The volume per atom, Debye temperature and Young's modulus of 9 crystals that contain zinc were determined by Stillinger-Weber calculations in LAMMPS and are presented below.

| crystal | volume per atom (Å³) | elastic Debye temperature (K) | Young's modulus (GPa) |
|---|---|---|---|
| ZnCd6HgSe8 (P1) | 27.08 | 244.6 | 75 |
| Zn3Cd2TeS4 (R3m) | 23.33 | 313.3 | 92 |
| ZnCd2Se3 (Imm2) | 25.94 | 259.8 | 77 |
| Zn3CdSeS3 (Cm) | 21.83 | 332.8 | 94 |
| ZnHg3Te2Se2 (Cm) | 29.34 | 166.2 | 48 |
| Zn5CdHg2Te8 (Pm) | 30.27 | 186.3 | 51 |
| Zn2Cd2TeSe2S (P3m1) | 25.75 | 273.1 | 83 |
| ZnCd2Te3 (Cm) | 32.01 | 197.1 | 54 |
| Zn2Cd3TeSeS3 (P1) | 24.90 | 286.8 | 84 |

Among the crystals considered, ZnCd2Te3 has the largest volume per atom (32.01 Å³), while Zn3CdSeS3 has the smallest (21.83 Å³). With some exceptions, the crystals with a higher Debye temperature show a smaller volume per atom. A counterexample is given by ZnCd2Te3 and ZnHg3Te2Se2. With a Debye temperature of 197.1 K, ZnCd2Te3 exceeds ZnHg3Te2Se2 (166.2 K) in this respect, but its volume per atom, 32.01 Å³, is larger than the 29.34 Å³ found for ZnHg3Te2Se2. Averaged over the 4 crystals that contain sulfur, the volume per atom is 23.95 Å³. The other crystals average 28.93 Å³.